This table collects calculated mean nearest-neighbour distance and surface energy for 10 films that contain copper, obtained with PET-OMat-S in UPET.

| crystal | crystal structure | film | mean nearest-neighbour distance (Å) | surface energy (J/m²) |
|---|---|---|---|---|
| CuAg2Sn(100) | Pmmn | 7.1 Å | 2.83 | 0.663 |
| CuAg3Sn2(010) | Immm | 8.4 Å | 2.79 | 0.649 |
| AlCuAg2(100) | I-4m2 | 7.7 Å | 2.70 | 1.083 |
| Al3CuRu(110) | I4mm | 4.4 Å | 2.58 | 1.336 |
| ZnCu(110) | CsCl type | 10.5 Å | 2.55 | 1.120 |
| NiCu3(111) | Cu3Au type | 8.2 Å | 2.50 | 1.599 |
| NiCu2(010) | Immm | 3.5 Å | 2.45 | 1.860 |
| ZnCuSeS(11-20) | P3m1 | 7.6 Å | 2.28 | 0.387 |
| TaCuO3(11-20) | R-3c | 7.8 Å | 1.90 | 0.859 |
| CuO(101) | P4_2/mmc | 7.5 Å | 1.88 | 0.665 |

NiCu2(010) has the highest surface energy in the set, 1.860 J/m², while ZnCuSeS(11-20) has the lowest surface energy, 0.387 J/m². The table shows no clear relation between the mean nearest-neighbour distance and the surface energy.